Here we collect 12 crystals that contain nickel. For each one the table gives the shear modulus and minimum optical phonon frequency, calculated with MACE-MPA-0 using MACE.

```
crystal      structure  shear modulus (GPa)  min. optical phonon at Γ (cm⁻¹)
MnFeNiPd          Pmmm                 73.0                           147.36
Fe6CoNi         P4/mmm                 87.4                           144.43
MnFeCo3Ni3        P4mm                 83.9                           136.78
Fe2Co3Ni3         P4mm                 80.5                           133.40
FeCoNi2           Pmma                 92.8                           129.16
NiIrSiGe            Pm                 72.5                            89.46
Mg2Co3Ni3C2       Pmmm                 69.4                            88.75
Ni3PdGe4            Pm                 48.3                            86.62
NbNi2Ge           Pmmn                 61.4                            71.19
NiWSi2          P4/mmm                 60.5                            59.29
Al5Ni             R-3c                 20.4                            42.77
In2Ni2CuAg        Amm2                 26.3                            36.94
```

- The highest shear modulus in the table belongs to FeCoNi2 (92.8 GPa). The lowest shear modulus belongs to Al5Ni (20.4 GPa).
- On the whole, a higher minimum optical phonon frequency goes with a higher shear modulus in this table. Expect some exceptions.
- An example that breaks the pattern: MnFeNiPd (minimum optical phonon frequency 147.36 cm⁻¹, shear modulus 73.0 GPa) and FeCoNi2 (minimum optical phonon frequency 129.16 cm⁻¹, shear modulus 92.8 GPa). Although the minimum optical phonon frequency of MnFeNiPd is higher, its shear modulus is lower.
- The 5 crystals that contain iron have a mean shear modulus of 83.5 GPa. For the others the mean is 51.3 GPa.